Computed surface energy, electron affinity and minimum direct gap for films with (10-10) faces that contain arsenic

We calculated the surface energy, electron affinity and minimum direct gap of 12 films with (10-10) faces that contain arsenic with PBE, running the calculations in VASP 6.6.1. The table gathers the results.

\begin{tabular}{lrrrrr}
\hline
crystal & crystal structure & film & surface energy (J/m²) & electron affinity (eV) & minimum direct gap (eV) \\
\hline
TiTl2As2S6(10-10) & P-3 & 17.2 Å & 0.248 & 4.30 & 1.15 \\
In6Sb3AsP2(10-10) & P31m & 6.7 Å & 0.352 & 4.24 & 1.10 \\
Ga6Sb3AsP2(10-10) & P31m & 18.7 Å & 0.324 & 4.24 & 0.21 \\
Li3Sc2AlAs3I3(10-10) & P31m & 6.0 Å & 0.470 & 4.23 & 0.74 \\
InAs(10-10) & wurtzite & 7.5 Å & 0.370 & 4.14 & 0.79 \\
GaAs(10-10) & wurtzite & 10.6 Å & 0.477 & 4.07 & 0.84 \\
Al3Ga3Sb3As2P(10-10) & P31m & 18.8 Å & 0.415 & 4.02 & 0.81 \\
Al5GaAs6(10-10) & P31m & 12.1 Å & 0.643 & 3.98 & 1.68 \\
B6As2PN3(10-10) & P31m & 13.4 Å & -1.099 & 3.94 & 0.55 \\
Ga5InAs3P3(10-10) & P31m & 12.0 Å & 0.475 & 3.89 & 1.28 \\
Al6As5P(10-10) & P31m & 12.0 Å & 0.650 & 3.85 & 1.69 \\
AlAs(10-10) & wurtzite & 7.0 Å & 0.609 & 3.77 & 1.70 \\
\hline
\end{tabular}

Sort the rows by minimum direct gap and the surface energy mostly climbs along with it, so a larger minimum direct gap usually means a higher surface energy. The trend breaks for TiTl2As2S6(10-10) and Li3Sc2AlAs3I3(10-10): TiTl2As2S6(10-10) has a larger minimum direct gap (1.15 eV, against 0.74 eV for Li3Sc2AlAs3I3(10-10)), but the surface energy of TiTl2As2S6(10-10) is lower, at 0.248 J/m² against 0.470 J/m². Averaged over the 5 crystals that contain aluminium, the minimum direct gap is 1.32 eV, compared with 0.85 eV for the remaining crystals.